### Calculated band gap on the k-point mesh and volume per atom for crystals of space group Pmc2_1 that contain fluorine

We ran PBE+U calculations in VASP 6.6.1 on 14 crystals of space group Pmc2_1 that contain fluorine, and the table shows the resulting band gap on the k-point mesh and volume per atom. Gaps under 0.1 eV are given as zero. The mean atomic mass is included for reference and is fixed by the formula, not by any calculation.

| crystal | gap on the k-point mesh (eV) | volume per atom (Å³) | mean atomic mass (u) |
|---|---|---|---|
| MnTl4AgF9 | 1.1 | 19.24 | 76.8 |
| Rb2VCrF10 | 1.1 | 16.96 | 33.1 |
| NaCrF5 | 1.8 | 14.70 | 24.3 |
| MnTl3Ag2F9 | 0.6 | 18.08 | 70.3 |
| Li2VTl3F9 | 1.6 | 16.80 | 56.6 |
| K2MnCrF10 | 1.8 | 15.59 | 26.8 |
| Rb2MnCrF10 | 1.9 | 16.80 | 33.4 |
| CsRbMn2F10 | 2.3 | 17.64 | 37.0 |
| Na5VF9 | 1.8 | 13.79 | 22.5 |
| CsMnF5 | 2.3 | 18.44 | 40.4 |
| KVF5 | 2.2 | 15.90 | 26.4 |
| K5MnF9 | 1.4 | 18.25 | 28.1 |
| MnInTl4F9 | 2.4 | 18.54 | 77.2 |
| CsRbV2F10 | 2.2 | 18.16 | 36.4 |

We could not find any clear connection between the band gap on the k-point mesh and the volume per atom in these crystals.